### Computed Fermi velocity and lattice parameter a of crystals with the Heusler structure

The following table reports calculated values of the Fermi velocity and lattice parameter a for 7 crystals with the Heusler structure, obtained at the vdW-DF-cx level in VASP 6.6.1.

| crystal | mean Fermi velocity (×10⁵ m/s) | a (Å) |
|---|---|---|
| MnCo2Si | 5.1 | 5.57 |
| CrCo2Si | 1.8 | 5.58 |
| VCo2Si | 1.8 | 5.61 |
| AlGaNi2 | 7.3 | 5.74 |
| Co2WSi | 2.0 | 5.75 |
| InNi2Sn | 8.1 | 6.25 |
| Zn2AgAu | 14.3 | 6.26 |

Taken together, the entries show the lattice parameter a growing with the Fermi velocity in most cases, so that a higher Fermi velocity mostly goes with a larger lattice parameter a. One pair that goes against it is MnCo2Si and VCo2Si. Although MnCo2Si has the higher Fermi velocity, 5.1 ×10⁵ m/s compared with 1.8 ×10⁵ m/s, its lattice parameter a of 5.57 Å is smaller than the 5.61 Å of VCo2Si.

The lattice parameter a spans the range from 5.57 Å for MnCo2Si to 6.26 Å for Zn2AgAu. The 4 crystals that contain silicon have a mean lattice parameter a of 5.63 Å, compared with 6.08 Å for the remainder.